This table covers bulk modulus, elastic constant C44 and elastic constant C13 for 14 crystals of space group R-3m. The numbers come from calculations. They were run in SevenNet with SevenNet-l3i5.

| crystal | bulk modulus (GPa) | C44 (GPa) | C13 (GPa) |
|---|---|---|---|
| Li6SeC | 54.9 | 10.78 | 10.70 |
| Eu2TeSe | 28.6 | 28.54 | 18.76 |
| InP | 41.8 | 12.49 | 19.99 |
| BaHgS2 | 24.1 | 1.71 | 24.34 |
| FeCoNi2 | 123.8 | 79.71 | 26.13 |
| LiDy4Cd2Re | 50.5 | 10.59 | 26.44 |
| ScAgF4 | 71.7 | 8.71 | 50.37 |
| LaAgO2 | 95.1 | 9.76 | 69.60 |
| YAgO2 | 105.5 | 10.02 | 73.56 |
| Mn2ZnNi4Si | 145.9 | 38.02 | 92.27 |
| Au2C3I | 118.7 | 35.71 | 100.64 |
| FePdSi4 | 138.3 | 37.46 | 119.23 |
| Zr2NO | 226.2 | 87.08 | 179.91 |
| CrMoC2 | 323.6 | 136.57 | 273.54 |

CrMoC2 has the highest bulk modulus in the table, at 323.6 GPa. BaHgS2 has the lowest, at 24.1 GPa. Compare the bulk modulus with the elastic constant C13. Crystals with a higher bulk modulus mostly have a higher elastic constant C13 too. This is a tendency, not a rule. An exception is Li6SeC compared with BaHgS2. Its bulk modulus is higher: 54.9 GPa versus 24.1 GPa. Its elastic constant C13 is lower: 10.70 GPa versus 24.34 GPa. The same kind of exception appears with FeCoNi2 and LaAgO2. FeCoNi2 has the higher bulk modulus of the two. It has 123.8 GPa, and LaAgO2 has 95.1 GPa. The elastic constant C13 of FeCoNi2 is nonetheless lower. FeCoNi2 has 26.13 GPa, and LaAgO2 has 69.60 GPa.